# Worked example: density, lattice parameter a and density of states near the Fermi level of crystals of space group P-4m2 that contain carbon

In the table that follows, each of 7 crystals of space group P-4m2 that contain carbon is listed with its density, lattice parameter a and density of states near the Fermi level, as calculated in VASP 6.6.1 with LAK.

| crystal | density (g/cm³) | a (Å) | DOS within 0.2 eV of the Fermi level (states/eV per atom) |
|---|---|---|---|
| MoSiC2 | 5.14 | 3.1458 | 0.725 |
| NbSiC2 | 4.73 | 3.2327 | 0.721 |
| TaSiC2 | 7.71 | 3.2433 | 0.513 |
| Ge3C | 5.34 | 3.6670 | 0.044 |
| SiSn2C | 5.20 | 3.9548 | 0.039 |
| GeSn2C | 5.86 | 4.0079 | 0.036 |
| SiGe2C | 4.55 | 3.6048 | 0.018 |

The lattice parameter a ranges from 3.1458 Å for MoSiC2 up to 4.0079 Å for GeSn2C. The density of states near the Fermi level and the lattice parameter a tend to move in opposite directions: where the density of states near the Fermi level is higher, the lattice parameter a is usually smaller.

A case that runs against it is SiSn2C, whose density of states near the Fermi level of 0.039 states/eV per atom exceeds the 0.018 states/eV per atom of SiGe2C, while its lattice parameter a of 3.9548 Å is larger than the value for SiGe2C, 3.6048 Å. For the 3 crystals that contain germanium, the lattice parameter a averages 3.7599 Å, whereas the remaining crystals have a mean of 3.3941 Å.